Here are 14 crystals that contain platinum, each with its mean nearest-neighbour distance, minimum optical phonon frequency, density of states near the Fermi level and maximum zone-centre phonon frequency without LO shift. None of these numbers is measured. They come from PBEsol calculations that I ran in the unnamed plane-wave code.

```json
[
  {"crystal": "AlAgPtRu", "structure": "F-43m", "mean nearest-neighbour distance (Å)": 2.6665, "min. optical phonon at Γ (cm⁻¹)": 137.3, "DOS within 0.2 eV of the Fermi level (states/eV per atom)": 0.9, "max. phonon at Γ, no LO shift (cm⁻¹)": 255},
  {"crystal": "AgPtW3Mo3", "structure": "Pmmm", "mean nearest-neighbour distance (Å)": 2.7792, "min. optical phonon at Γ (cm⁻¹)": 111.3, "DOS within 0.2 eV of the Fermi level (states/eV per atom)": 0.7, "max. phonon at Γ, no LO shift (cm⁻¹)": 234},
  {"crystal": "PtIrMo6", "structure": "Pm-3", "mean nearest-neighbour distance (Å)": 2.5398, "min. optical phonon at Γ (cm⁻¹)": 94.8, "DOS within 0.2 eV of the Fermi level (states/eV per atom)": 1.2, "max. phonon at Γ, no LO shift (cm⁻¹)": 274},
  {"crystal": "Mn4Co3Pt", "structure": "P4/mmm", "mean nearest-neighbour distance (Å)": 2.4729, "min. optical phonon at Γ (cm⁻¹)": 87.7, "DOS within 0.2 eV of the Fermi level (states/eV per atom)": 0.8, "max. phonon at Γ, no LO shift (cm⁻¹)": 317},
  {"crystal": "Au2Pt", "structure": "Immm", "mean nearest-neighbour distance (Å)": 2.8276, "min. optical phonon at Γ (cm⁻¹)": 86.3, "DOS within 0.2 eV of the Fermi level (states/eV per atom)": 0.4, "max. phonon at Γ, no LO shift (cm⁻¹)": 143},
  {"crystal": "PtTe", "structure": "P4_2/mmc", "mean nearest-neighbour distance (Å)": 2.5930, "min. optical phonon at Γ (cm⁻¹)": 78.2, "DOS within 0.2 eV of the Fermi level (states/eV per atom)": 0.1, "max. phonon at Γ, no LO shift (cm⁻¹)": 217},
  {"crystal": "ZrPtGe2", "structure": "P4/nmm", "mean nearest-neighbour distance (Å)": 2.6905, "min. optical phonon at Γ (cm⁻¹)": 78.0, "DOS within 0.2 eV of the Fermi level (states/eV per atom)": 0.5, "max. phonon at Γ, no LO shift (cm⁻¹)": 229},
  {"crystal": "Co2PtSi6", "structure": "P-3m1", "mean nearest-neighbour distance (Å)": 2.2915, "min. optical phonon at Γ (cm⁻¹)": 72.8, "DOS within 0.2 eV of the Fermi level (states/eV per atom)": 0.3, "max. phonon at Γ, no LO shift (cm⁻¹)": 391},
  {"crystal": "InAuPtSn", "structure": "P3m1", "mean nearest-neighbour distance (Å)": 2.7261, "min. optical phonon at Γ (cm⁻¹)": 72.6, "DOS within 0.2 eV of the Fermi level (states/eV per atom)": 0.4, "max. phonon at Γ, no LO shift (cm⁻¹)": 185},
  {"crystal": "PdPtSiGe", "structure": "Pmn2_1", "mean nearest-neighbour distance (Å)": 2.4577, "min. optical phonon at Γ (cm⁻¹)": 67.3, "DOS within 0.2 eV of the Fermi level (states/eV per atom)": 0.3, "max. phonon at Γ, no LO shift (cm⁻¹)": 390},
  {"crystal": "Al3AgPtRh", "structure": "P4mm", "mean nearest-neighbour distance (Å)": 2.6202, "min. optical phonon at Γ (cm⁻¹)": 63.6, "DOS within 0.2 eV of the Fermi level (states/eV per atom)": 0.4, "max. phonon at Γ, no LO shift (cm⁻¹)": 352},
  {"crystal": "Al2PtIr", "structure": "P4/mmm", "mean nearest-neighbour distance (Å)": 2.6153, "min. optical phonon at Γ (cm⁻¹)": 61.1, "DOS within 0.2 eV of the Fermi level (states/eV per atom)": 0.2, "max. phonon at Γ, no LO shift (cm⁻¹)": 397},
  {"crystal": "LaPt2SiGe", "structure": "Pmm2", "mean nearest-neighbour distance (Å)": 2.6174, "min. optical phonon at Γ (cm⁻¹)": 41.8, "DOS within 0.2 eV of the Fermi level (states/eV per atom)": 0.5, "max. phonon at Γ, no LO shift (cm⁻¹)": 346},
  {"crystal": "Pt2SiGe", "structure": "Pmc2_1", "mean nearest-neighbour distance (Å)": 2.4354, "min. optical phonon at Γ (cm⁻¹)": 16.5, "DOS within 0.2 eV of the Fermi level (states/eV per atom)": 0.2, "max. phonon at Γ, no LO shift (cm⁻¹)": 383}
]
```

The mean nearest-neighbour distance and the maximum zone-centre phonon frequency without LO shift largely move against each other: the larger the one, the lower the other, as a rule. The rule does not hold for AlAgPtRu compared with PtTe. Its mean nearest-neighbour distance is larger (2.6665 Å versus 2.5930 Å), but its maximum zone-centre phonon frequency without LO shift is higher (255 cm⁻¹ versus 217 cm⁻¹). Al3AgPtRh and PtIrMo6 also go against the trend. With 2.6202 Å, the mean nearest-neighbour distance of Al3AgPtRh is larger than the 2.5398 Å of PtIrMo6, but its maximum zone-centre phonon frequency without LO shift is higher, at 352 cm⁻¹ compared with 274 cm⁻¹.